Using ABINIT 10.8.3 with revPBE, we calculated the band gap and volume per atom of 8 crystals that contain zirconium. The results are tabulated here.

```
crystal,structure,band gap (eV),volume per atom (Å³)
ScZr3,Cu3Au type,0.00,23.79
ZrW2,cubic Laves,0.00,18.88
CeZr3,Cu3Au type,0.00,25.10
ZrCo2Si6,P-3m1,0.00,14.88
YZr3,Cu3Au type,0.00,25.48
ZrMoH,Amm2,0.00,13.59
ZrO2,fluorite,3.30,11.33
ZrO2,P4_2/nmc,4.06,11.78
```

Across the set, volume per atom spans 11.33 Å³ (ZrO2 (fluorite)) to 25.48 Å³ (YZr3). The data show a tendency for band gap to be smaller where volume per atom is larger. This does not hold for ZrO2 (P4_2/nmc) and ZrO2 (fluorite): ZrO2 (P4_2/nmc) has the larger volume per atom (11.78 Å³ against 11.33 Å³), but its band gap is larger (4.06 eV against 3.30 eV). Measured volumes are usually slightly smaller than those from revPBE, so the calculated densities are slightly low.